## Calculated transverse speed of sound, mean nearest-neighbour distance and shear modulus of crystals that contain palladium

Here we have 12 crystals that contain palladium. For each one the table gives the transverse speed of sound, mean nearest-neighbour distance and shear modulus. These are calculated values, from PBEsol runs in VASP 6.6.1.

```json
[
  {"crystal": "Ca2PdO3 (Immm)", "transverse speed of sound (km/s)": 3.61, "mean nearest-neighbour distance (Å)": 2.07, "shear modulus (GPa)": 65.46},
  {"crystal": "Sr2PdO3 (Immm)", "transverse speed of sound (km/s)": 3.19, "mean nearest-neighbour distance (Å)": 2.16, "shear modulus (GPa)": 62.81},
  {"crystal": "BePd2 (I4/mmm)", "transverse speed of sound (km/s)": 2.75, "mean nearest-neighbour distance (Å)": 2.39, "shear modulus (GPa)": 76.34},
  {"crystal": "MgPdF6 (R-3)", "transverse speed of sound (km/s)": 2.66, "mean nearest-neighbour distance (Å)": 1.92, "shear modulus (GPa)": 29.69},
  {"crystal": "NiPd2Sn (P4/mmm)", "transverse speed of sound (km/s)": 2.57, "mean nearest-neighbour distance (Å)": 2.75, "shear modulus (GPa)": 72.73},
  {"crystal": "Ti4PdPt3Ge4 (P-43m)", "transverse speed of sound (km/s)": 2.56, "mean nearest-neighbour distance (Å)": 2.55, "shear modulus (GPa)": 61.96},
  {"crystal": "Sc2PdPtSb2 (P-4m2)", "transverse speed of sound (km/s)": 2.56, "mean nearest-neighbour distance (Å)": 2.72, "shear modulus (GPa)": 55.05},
  {"crystal": "CuPd3 (Cu3Au type)", "transverse speed of sound (km/s)": 2.31, "mean nearest-neighbour distance (Å)": 2.69, "shear modulus (GPa)": 61.27},
  {"crystal": "InCu4Pd (F-43m)", "transverse speed of sound (km/s)": 2.17, "mean nearest-neighbour distance (Å)": 2.55, "shear modulus (GPa)": 46.65},
  {"crystal": "MgPd (R-3m)", "transverse speed of sound (km/s)": 2.12, "mean nearest-neighbour distance (Å)": 2.70, "shear modulus (GPa)": 30.45},
  {"crystal": "TlPd3 (I4/mmm)", "transverse speed of sound (km/s)": 1.86, "mean nearest-neighbour distance (Å)": 2.80, "shear modulus (GPa)": 46.67},
  {"crystal": "PdBi2 (I4/mmm)", "transverse speed of sound (km/s)": 1.28, "mean nearest-neighbour distance (Å)": 2.95, "shear modulus (GPa)": 19.86}
]
```

- For PdBi2 the mean nearest-neighbour distance is 2.95 Å. No crystal in the table goes above that. For MgPdF6 it is 1.92 Å, and none goes below.
- The mean nearest-neighbour distance and the transverse speed of sound tend to move in opposite directions in this table. A crystal with a larger mean nearest-neighbour distance will most often have a lower transverse speed of sound. A few may break the pattern.
- The trend does not hold for every pair. Compare NiPd2Sn with InCu4Pd. The mean nearest-neighbour distance of NiPd2Sn is 2.75 Å, that of InCu4Pd is 2.55 Å. But the transverse speed of sound of NiPd2Sn is higher, at 2.57 km/s against 2.17 km/s.